**Point defects in crystals that contain arsenic: change in volume per atom and substitution energy**

Here we look at 8 point defects in crystals that contain arsenic. Their change in volume per atom and substitution energy were calculated with MACE-MPA-0, using MACE 0.3.16, and are given in the table.

```
crystal      crystal structure                      defect  change in volume (%)  substitution energy (eV)
Al2Ga3As5                 Imm2  Hg-doped, cell of 30 atoms                  1.95                     1.357
Ga3AlAs4                  P3m1  Hg-doped, cell of 32 atoms                  1.84                     1.653
GaAlAs2                    R3m  Mg-doped, cell of 32 atoms                  1.72                     0.467
Ga2In2SbAs3                R3m  Hg-doped, cell of 32 atoms                  1.19                     0.747
InAs               zinc blende  Cl-doped, cell of 32 atoms                  0.95                     0.124
AlInSbAs                  P3m1  Sn-doped, cell of 36 atoms                 −0.02                     0.599
BaRh2As2                I4/mmm  Si-doped, cell of 25 atoms                 −0.90                    −0.135
Al4SbAs3                   R3m   C-doped, cell of 32 atoms                 −3.17                     2.097
```

The highest substitution energy we found belongs to C-doped Al4SbAs3, at 2.097 eV. The lowest belongs to Si-doped BaRh2As2, at −0.135 eV. The change in volume per atom and the substitution energy do not seem to be connected in any clear way here. On average, the substitution energy is 1.235 eV for the 5 crystals that contain aluminium and 0.245 eV for the rest.